Using the unnamed code with HSE06, we computed the change in volume per atom and gap between filled and empty levels of 14 point defects in crystals that contain zinc. The table gives the values.

```json
[
  {"crystal": "TiZnO3", "crystal structure": "R-3", "defect": "12.5% Cd", "change in volume (%)": 1.82, "gap between filled and empty levels (eV)": 4.8},
  {"crystal": "ZnAl2O4", "crystal structure": "spinel", "defect": "S-doped, cell of 28 atoms", "change in volume (%)": 4.67, "gap between filled and empty levels (eV)": 4.5},
  {"crystal": "Zn2PN3", "crystal structure": "Cmc2_1", "defect": "12.5% Sb", "change in volume (%)": 2.82, "gap between filled and empty levels (eV)": 3.6},
  {"crystal": "ZnGeP2", "crystal structure": "I-42d", "defect": "Cd-doped, cell of 40 atoms", "change in volume (%)": 1.15, "gap between filled and empty levels (eV)": 1.9},
  {"crystal": "ZnO", "crystal structure": "wurtzite", "defect": "Sn-doped, cell of 36 atoms", "change in volume (%)": 2.67, "gap between filled and empty levels (eV)": 1.6},
  {"crystal": "Cu2ZnSnS4", "crystal structure": "I-42m", "defect": "12.5% Hf", "change in volume (%)": 0.09, "gap between filled and empty levels (eV)": 1.4},
  {"crystal": "ZnTe", "crystal structure": "P6_422", "defect": "3.7% Hg", "change in volume (%)": 0.71, "gap between filled and empty levels (eV)": 1.2},
  {"crystal": "Cu2ZnSnSe4", "crystal structure": "I-42m", "defect": "Li-doped, cell of 40 atoms", "change in volume (%)": 0.53, "gap between filled and empty levels (eV)": 0.8},
  {"crystal": "ZnSnP2", "crystal structure": "I-42d", "defect": "12.5% Br", "change in volume (%)": 4.69, "gap between filled and empty levels (eV)": 0.7},
  {"crystal": "Zn4CdTe4Se", "crystal structure": "Imm2", "defect": "Ag-doped, cell of 50 atoms", "change in volume (%)": -0.41, "gap between filled and empty levels (eV)": 0.0},
  {"crystal": "ZnHgSn2Sb4", "crystal structure": "I-4", "defect": "Al-doped, cell of 32 atoms", "change in volume (%)": -1.50, "gap between filled and empty levels (eV)": 0.0},
  {"crystal": "ZnCd6Se3S4", "crystal structure": "R3m", "defect": "P-doped, cell of 42 atoms", "change in volume (%)": 0.04, "gap between filled and empty levels (eV)": 0.0},
  {"crystal": "ZnCu2GeS4", "crystal structure": "Pmn2_1", "defect": "25% Ga", "change in volume (%)": 0.97, "gap between filled and empty levels (eV)": 0.0},
  {"crystal": "Mg2Zn2Hg3Te7", "crystal structure": "Cm", "defect": "7.14% Sb", "change in volume (%)": -0.21, "gap between filled and empty levels (eV)": 0.0}
]
```

Averaged over the 3 crystals that contain oxygen, the gap between filled and empty levels was 3.6 eV. For the remaining crystals the mean was 0.9 eV. There was a general trend in the table for the change in volume per atom to be larger when the gap between filled and empty levels was larger. An exception to this was found in Cd-doped ZnGeP2 compared with ZnSnP2 with 12.5% Br: 1.9 eV against 0.7 eV for the gap between filled and empty levels, which is larger for Cd-doped ZnGeP2, but 1.15 % against 4.69 % for the change in volume per atom, which is smaller for Cd-doped ZnGeP2.